# Debye temperature, formation energy, bulk modulus and volume per atom across crystals of space group P2_1/c

The Debye temperature, formation energy, bulk modulus and volume per atom below are computed values. We got them with PET-MAD-S 1.6 in UPET 0.3.1, for 14 crystals of space group P2_1/c.

| crystal | elastic Debye temperature (K) | formation energy (eV/atom) | bulk modulus (GPa) | volume per atom (Å³) |
|---|---|---|---|---|
| BaBeS4 | 297.39 | -0.93 | 48 | 22.0 |
| BeCuN | 490.94 | -0.45 | 145 | 9.9 |
| Al4RuOs | 493.59 | -0.63 | 167 | 13.9 |
| WMoC | 428.70 | -0.10 | 296 | 12.4 |
| RuAs4 | 400.09 | -0.23 | 121 | 18.9 |
| AuP2 | 274.73 | -0.07 | 82 | 19.1 |
| Na3LuF6 | 310.66 | -3.55 | 45 | 13.5 |
| Na3YF6 | 345.08 | -3.55 | 40 | 14.0 |
| ZnSiN2 | 667.63 | -0.91 | 182 | 10.8 |
| IrSnSe | 303.79 | -0.42 | 115 | 20.3 |
| BeAgN | 362.00 | -0.25 | 104 | 11.6 |
| CdSb4 | 145.06 | 0.02 | 32 | 32.7 |
| RuSb4 | 275.55 | -0.05 | 86 | 25.3 |
| BeInN | 384.46 | -0.47 | 68 | 13.7 |

Now compare the bulk modulus with the Debye temperature. A higher bulk modulus mostly comes with a higher Debye temperature. But look at AuP2 and Na3YF6. AuP2 has the higher bulk modulus, 82 GPa against 40 GPa. Yet its Debye temperature is lower: 274.73 K against 345.08 K. For the bulk modulus, the two ends are WMoC at 296 GPa and CdSb4 at 32 GPa.